This table holds calculated lattice parameter c and lattice parameter b for 8 crystals of space group P222_1 that contain sulfur. The calculations used MACE-MPA-0 as implemented in MACE.

| crystal | c (Å) | b (Å) |
|---|---|---|
| VCrS4 | 5.47 | 9.58 |
| GeSnS4 | 5.79 | 9.69 |
| ScInCu2S4 | 5.52 | 11.29 |
| ScInAg2S4 | 5.89 | 11.33 |
| MgZnCd2S4 | 5.77 | 11.43 |
| Li2ScInS4 | 5.70 | 11.43 |
| Sc2CuAgS4 | 5.56 | 11.73 |
| ScInAu2S4 | 5.61 | 12.44 |

Range of the lattice parameter c: from 5.47 Å for VCrS4 to 5.89 Å for ScInAg2S4. No trend links the lattice parameter c to the lattice parameter b among the listed crystals. Down the group, in the series ScInCu2S4 5.52 Å, ScInAg2S4 5.89 Å, ScInAu2S4 5.61 Å, the lattice parameter c follows no single direction.